**Effective electron mass, effective hole mass, band gap and layer spacing of sheets that contain zirconium from calculation**

The table below lists 7 sheets that contain zirconium together with their effective electron mass, effective hole mass, band gap and layer spacing, all of which were calculated with r2SCAN+D3(BJ) in VASP 6.6.1.

| crystal | form | electron mass (mₑ) | hole mass (mₑ) | band gap (eV) | layer spacing (Å) |
|---|---|---|---|---|---|
| ZrSn3Se8 | 2 layers | 0.30 | 0.5 | 0.574 | 6.23 |
| ZrBrN | 2 layers | 0.34 | 0.5 | 2.237 | 8.72 |
| Zr2Se3S | 2 layers | 0.45 | 0.2 | 0.824 | 6.13 |
| ZrHf2Te2S4 | 2 layers | 0.46 | 0.2 | 0.718 | 6.49 |
| ZrSeS | 5 layers | 0.49 | 0.2 | 0.811 | 6.03 |
| ZrS2 | 5 layers | 0.55 | 2.8 | 1.288 | 5.84 |
| ZrHfTiS6 | 2 layers | 0.59 | 0.2 | 1.004 | 5.82 |

The table suggests that the layer spacing runs against the effective electron mass, so that a larger effective electron mass generally goes along with a smaller layer spacing. A counterexample is provided by ZrBrN, whose effective electron mass of 0.34 mₑ is larger than the 0.30 mₑ of ZrSn3Se8, while its layer spacing (8.72 Å) is nevertheless larger than the 6.23 Å of ZrSn3Se8.